This memo covers 8 crystals of three elements. Their formation energy, mean nearest-neighbour distance and density come from PBEsol calculations run in GPAW and are given in the table that follows. The mean atomic mass is listed for reference only. It is taken from the formula and was not calculated.

| crystal | structure | formation energy (eV/atom) | mean nearest-neighbour distance (Å) | density (g/cm³) | mean atomic mass (u) |
|---|---|---|---|---|---|
| MoSi2C3 | P3m1 | 0.13 | 1.91 | 4.7 | 31 |
| In5Sb2P3 | Cm | -0.14 | 2.60 | 5.3 | 91 |
| GeSb2Se4 | I-4m2 | -0.18 | 2.79 | 5.9 | 90 |
| In2AsP | Ima2 | -0.21 | 2.57 | 5.2 | 84 |
| Li6Tl5Cd | P3m1 | -0.23 | 2.91 | 8.1 | 98 |
| Au3PdSn4 | P-3m1 | -0.31 | 2.78 | 11.2 | 147 |
| Hf3CN2 | C2/m | -1.64 | 2.26 | 13.6 | 96 |
| RbClF2 | R-3m | -1.72 | 2.12 | 3.5 | 40 |

The largest mean nearest-neighbour distance in the table belongs to Li6Tl5Cd, and the smallest mean nearest-neighbour distance belongs to MoSi2C3. Sorting by mean nearest-neighbour distance and by mean atomic mass gives broadly similar orders, since crystals with a larger mean nearest-neighbour distance tend to have a higher mean atomic mass. When GeSb2Se4 and Hf3CN2 are compared, the tendency is reversed: GeSb2Se4 has the larger mean nearest-neighbour distance, 2.79 Å against 2.26 Å, yet its mean atomic mass is lower, 90 u against 96 u. GeSb2Se4 and Au3PdSn4 are close in mean nearest-neighbour distance, at 2.79 Å and 2.78 Å, while their mean atomic mass differs noticeably: 90 u for GeSb2Se4, 147 u for Au3PdSn4.